## Formation energy and mean nearest-neighbour distance for crystals of space group Pm

The table lists the formation energy and mean nearest-neighbour distance of 8 crystals of space group Pm, calculated with MACE-MPA-0 in MACE. The mean atomic mass follows directly from the formula and was not calculated.

```
crystal      mean atomic mass (u)  formation energy (eV/atom)  mean nearest-neighbour distance (Å)
ZrHfSiGe                    92.61                     −0.8022                               2.6238
Ga3In3As4P2                 76.27                     −0.2857                               2.4917
NiPd3Pt2Ge3                109.56                     −0.4619                               2.4650
Pt2Ir2Si3Ge                116.44                     −0.6442                               2.4359
HfTaN                      124.48                     −1.0984                               2.1878
K2TaNbO6                    44.80                     −2.7075                               2.1085
ZrHfNb2O8                   48.63                     −3.0630                               2.0524
Sc2GaInN4                   41.31                     −0.9450                               2.0452
```

Of all entries, ZrHfSiGe has the largest mean nearest-neighbour distance and Sc2GaInN4 the smallest: 2.6238 Å and 2.0452 Å. The mean nearest-neighbour distance tends to be larger where the formation energy is higher. This does not hold for NiPd3Pt2Ge3 and ZrHfSiGe. The formation energy of NiPd3Pt2Ge3, −0.4619 eV/atom, exceeds the −0.8022 eV/atom of ZrHfSiGe, but the mean nearest-neighbour distance of NiPd3Pt2Ge3 is smaller: 2.4650 Å against 2.6238 Å.